I ran PET-MAD-S 1.6 calculations in UPET for 11 crystals of space group Cm that contain germanium, and the table collects the resulting bulk modulus and mean nearest-neighbour distance.

| crystal | bulk modulus (GPa) | mean nearest-neighbour distance (Å) |
|---|---|---|
| Ba2SrCdSiGe4 | 43.4 | 2.8213 |
| GeSn2Sb | 53.9 | 2.8114 |
| Zr4SiGe7 | 104.8 | 2.6675 |
| NbW3Si6Ge2 | 180.6 | 2.6117 |
| TaW3Si6Ge2 | 180.2 | 2.6091 |
| VW2Si3Ge3 | 179.1 | 2.5880 |
| VW3Si6Ge2 | 187.9 | 2.5849 |
| Si5GePb2 | 65.8 | 2.4712 |
| Si2Ge3Sn | 66.5 | 2.4364 |
| Si2Ge3Sn2C | 72.8 | 2.2726 |
| Si3Ge3C | 95.7 | 2.1391 |

If I sort the table by bulk modulus, VW3Si6Ge2 comes out on top at 187.9 GPa and Ba2SrCdSiGe4 at the bottom at 43.4 GPa. The mean nearest-neighbour distance tells me little about the bulk modulus here. The two do not seem to be related in any clear way. Averaging the bulk modulus gives 181.9 GPa for the 4 crystals that contain tungsten and 71.8 GPa for all the others.